## Table of change in volume per atom, distance to the site's neighbours and density of states near the Fermi level for point defects in crystals that contain mercury

VASP calculations with r2SCAN gave the change in volume per atom, distance to the site's neighbours and density of states near the Fermi level of the 12 point defects in crystals that contain mercury tabulated below.

```
crystal     crystal structure                                         defect  change in volume (%)  mean distance to neighbours (Å)  DOS within 0.4 eV of the Fermi level (states/eV per atom)
Ac4LiHgGe2               R-3m                                         25% Ba                   1.8                           3.4455                                                       0.72
ZrHg3              Cu3Au type                     Sn-doped, cell of 32 atoms                   1.6                           3.2136                                                       0.62
CaHg                CsCl type                     Al-doped, cell of 32 atoms                  -0.1                           3.2647                                                       0.56
CaHgGeSb2               P-6m2                     Sc-doped, cell of 30 atoms                  -2.0                           3.4867                                                       0.43
TaHg3              Cu3Au type                                       8.33% Pb                   1.6                           3.0900                                                       0.32
HgPd                   P4/mmm                     In-doped, cell of 32 atoms                   0.0                           2.9085                                                       0.31
Hg2Pt                  P4/mmm                     Ag-doped, cell of 24 atoms                   0.8                           2.8590                                                       0.31
Ag3Hg              Cu3Au type                     Ga-doped, cell of 32 atoms                  -0.8                           2.9023                                                       0.26
Cr2HgS4                spinel                     Ga-doped, cell of 28 atoms                  -1.5                           2.3384                                                       0.21
Hg2TeS                    R3m                     Bi-doped, cell of 28 atoms                   0.3                           2.8023                                                       0.17
Ba2CuHgO4              P4/mmm                     Au-doped, cell of 32 atoms                   3.1                           2.0397                                                       0.11
Mg2ZnHgO4                Pmmm  25% Sb, +1% biaxial strain in the (100) plane                   6.0                           2.3971                                                       0.11
```

The density of states near the Fermi level mostly follows the distance to the site's neighbours, being higher in crystals whose distance to the site's neighbours is larger. Against this, Sc-doped CaHgGeSb2 has a larger distance to the site's neighbours than Sn-doped ZrHg3 (3.4867 Å against 3.2136 Å) but a lower density of states near the Fermi level (0.43 states/eV per atom against 0.62 states/eV per atom). The distance to the site's neighbours of Ac4LiHgGe2 with 25% Ba (3.4455 Å) nearly matches that of Sc-doped CaHgGeSb2 (3.4867 Å), while the density of states near the Fermi level differs clearly, 0.72 states/eV per atom against 0.43 states/eV per atom.